### Effective hole mass, band gap and effective electron mass of crystals of space group Pm-3m

For 7 crystals of space group Pm-3m, I ran WC calculations in FLEUR MaX-R8.1 and collected the effective hole mass, band gap and effective electron mass in the table below. Before these calculations, the structures had been relaxed with PBEsol. The mean atomic mass follows from the formula alone and was not computed.

```json
[
  {"crystal": "BaPb3Se4", "hole mass (mₑ)": 0.138, "mean atomic mass (u)": 134, "band gap (eV)": 0.437, "electron mass (mₑ)": 0.1},
  {"crystal": "Ca3AsI3", "hole mass (mₑ)": 0.314, "mean atomic mass (u)": 82, "band gap (eV)": 1.190, "electron mass (mₑ)": 0.3},
  {"crystal": "Ca3BiCl3", "hole mass (mₑ)": 0.313, "mean atomic mass (u)": 62, "band gap (eV)": 1.652, "electron mass (mₑ)": 0.4},
  {"crystal": "Rb4IF3", "hole mass (mₑ)": 1.079, "mean atomic mass (u)": 66, "band gap (eV)": 4.437, "electron mass (mₑ)": 0.5},
  {"crystal": "Na3LiH4", "hole mass (mₑ)": 0.974, "mean atomic mass (u)": 10, "band gap (eV)": 3.436, "electron mass (mₑ)": 0.6},
  {"crystal": "Sr3PbTe4", "hole mass (mₑ)": 0.384, "mean atomic mass (u)": 123, "band gap (eV)": 1.308, "electron mass (mₑ)": 0.1},
  {"crystal": "SnPb3F8", "hole mass (mₑ)": 2.293, "mean atomic mass (u)": 74, "band gap (eV)": 3.493, "electron mass (mₑ)": 0.7}
]
```

There is a tendency for the effective hole mass to be larger where the band gap is larger. An exception to this is Ca3BiCl3 compared with Ca3AsI3. Its band gap is larger (1.652 eV against 1.190 eV), and still its effective hole mass (0.313 mₑ) is smaller than that of Ca3AsI3 (0.314 mₑ). A close match in band gap does not mean a close effective hole mass. Na3LiH4 and SnPb3F8 have 3.436 eV and 3.493 eV, but 0.974 mₑ and 2.293 mₑ.